**Point defects in crystals that contain sulfur and their change in volume per atom and distance to the site's neighbours**

The table lists the change in volume per atom and distance to the site's neighbours of 12 point defects in crystals that contain sulfur. All values were calculated with PET-OMAD-S in UPET.

```json
[
  {"crystal": "YS", "crystal structure": "rock salt", "defect": "25% Se", "change in volume (%)": 3.46, "mean distance to neighbours (Å)": 2.76},
  {"crystal": "Mg2Pb4SeS5", "crystal structure": "P3m1", "defect": "Sb-doped, cell of 36 atoms", "change in volume (%)": -0.78, "mean distance to neighbours (Å)": 2.84},
  {"crystal": "AlAg2BS4", "crystal structure": "I-4", "defect": "In-doped, cell of 40 atoms", "change in volume (%)": 3.97, "mean distance to neighbours (Å)": 2.44},
  {"crystal": "Ag2GeTeS2", "crystal structure": "Imm2", "defect": "10% Cd", "change in volume (%)": 1.05, "mean distance to neighbours (Å)": 2.61},
  {"crystal": "NiSbS", "crystal structure": "P2_13", "defect": "As-doped, cell of 24 atoms", "change in volume (%)": -1.38, "mean distance to neighbours (Å)": 2.42},
  {"crystal": "Sb4Te3S3", "crystal structure": "P1", "defect": "Hf-doped, cell of 30 atoms", "change in volume (%)": 1.66, "mean distance to neighbours (Å)": 2.73},
  {"crystal": "Cd6Se5S", "crystal structure": "R3", "defect": "4.17% Ag", "change in volume (%)": -0.41, "mean distance to neighbours (Å)": 2.58},
  {"crystal": "Cu3TeS3Cl", "crystal structure": "R3m", "defect": "Br-doped, cell of 32 atoms", "change in volume (%)": 0.64, "mean distance to neighbours (Å)": 2.54},
  {"crystal": "Mg3Zn4Se4S3", "crystal structure": "Imm2", "defect": "12.5% P", "change in volume (%)": -0.82, "mean distance to neighbours (Å)": 2.31},
  {"crystal": "CdPbS2", "crystal structure": "Pmn2_1", "defect": "25% Bi", "change in volume (%)": -1.68, "mean distance to neighbours (Å)": 2.85},
  {"crystal": "TeS3", "crystal structure": "Im-3m", "defect": "P-doped, cell of 32 atoms", "change in volume (%)": -1.76, "mean distance to neighbours (Å)": 2.45},
  {"crystal": "CuSbS2", "crystal structure": "Pnma", "defect": "Ga-doped, cell of 32 atoms", "change in volume (%)": 0.17, "mean distance to neighbours (Å)": 2.21}
]
```

The distance to the site's neighbours ranges from 2.21 Å for Ga-doped CuSbS2 to 2.85 Å for CdPbS2 with 25% Bi. There is no clear trend between the distance to the site's neighbours and the change in volume per atom among these crystals. The distance to the site's neighbours of In-doped AlAg2BS4 (2.44 Å) is close to that of P-doped TeS3 (2.45 Å). The change in volume per atom is not. It is 3.97 % for In-doped AlAg2BS4 and -1.76 % for P-doped TeS3.